## Screening of crystals of space group P6_3/mmc by formation energies

For this screening we calculated the formation energies of 8 crystals of space group P6_3/mmc using PBEsol as implemented in GPAW, and the results are collected in the table. Mean atomic masses are included for reference. They come from the formulas, not from the calculations.

| crystal | formation energy (eV/atom) | mean atomic mass (u) |
|---|---|---|
| MnWSn | 0.6879 | 119.2 |
| AuSiB | 0.4632 | 78.6 |
| CdSiPb | 0.3781 | 115.9 |
| Co3Ni | -0.0229 | 58.9 |
| Mo3SiC2 | -0.0960 | 56.7 |
| Co3Mo | -0.1048 | 68.2 |
| Ti3Ga | -0.3488 | 53.3 |
| ZrAl2 | -0.5508 | 48.4 |

There is a general tendency for a higher formation energy to come with a higher mean atomic mass, with some exceptions. An exception to this trend shows up with CdSiPb and AuSiB. Although CdSiPb has the higher mean atomic mass of the two (115.9 u against 78.6 u), its formation energy is lower, at 0.3781 eV/atom against 0.4632 eV/atom.